**Crystals that contain zinc: band gaps**

This table lists the band gaps of 7 crystals that contain zinc, which I calculated with PBE in CP2K. The structures used here had already been relaxed with PBEsol. Unlike the other columns, the mean atomic mass needs no calculation beyond the formula.

```
crystal     structure  mean atomic mass (u)  band gap (eV)
ZnCd4Te5           Cm                 115.3            0.8
Mn2ZnTe3        P-3m1                  93.0            0.0
Sc2Zn2CdPd       Amm2                  73.3            0.0
Zn4CdSeS4         R3m                  58.1            1.4
Mg2ZnCdS4        P4mm                  44.3            0.6
Zn4SiSnO8         I-4                  38.3            1.9
ZnCdSi2O6          R3                  33.0            3.1
```

Crystals with a larger band gap mostly have a lower mean atomic mass. Against this tendency, the mean atomic mass of ZnCd4Te5 (115.3 u) is higher than that of Sc2Zn2CdPd (73.3 u), although ZnCd4Te5 has a larger band gap (0.8 eV against 0.0 eV). Keep in mind that PBE band gaps tend to be smaller than the measured gaps.